### Films with (001) faces: surface energy and mean nearest-neighbour distance

The table lists the surface energy and mean nearest-neighbour distance of 11 films with (001) faces, which we calculate with MACE-MPA-0 in MACE 0.3.16.

| crystal | crystal structure | film | surface energy (J/m²) | mean nearest-neighbour distance (Å) |
|---|---|---|---|---|
| Sr2CuO4(001) | I4/mmm | 18.6 Å | 0.50 | 2.11 |
| FeSb2(001) | Pnnm | 7.8 Å | 0.94 | 2.50 |
| HfO2(001) | P2_1/c | 13.1 Å | 1.24 | 2.02 |
| Mg3Ru2(001) | P4_132 | 7.0 Å | 1.41 | 2.65 |
| VB(001) | Cmcm | 5.9 Å | 3.77 | 1.95 |
| TiO2(001) | I4_1/amd | 4.8 Å | 0.98 | 1.93 |
| VO2(001) | P4_2/mnm | 5.6 Å | 1.13 | 1.81 |
| Co(001) | fcc | 8.8 Å | 2.63 | 2.43 |
| Fe(001) | fcc | 3.4 Å | 2.15 | 2.44 |
| ScTaO4(001) | P2_1 | 15.4 Å | 1.54 | 2.01 |
| Sr2AlO4(001) | I4/mmm | 6.2 Å | 0.59 | 2.12 |

The mean nearest-neighbour distance does not follow the surface energy in any clear way here. For the 6 crystals that contain oxygen, the mean surface energy is 1.00 J/m², while the remaining crystals average 2.18 J/m².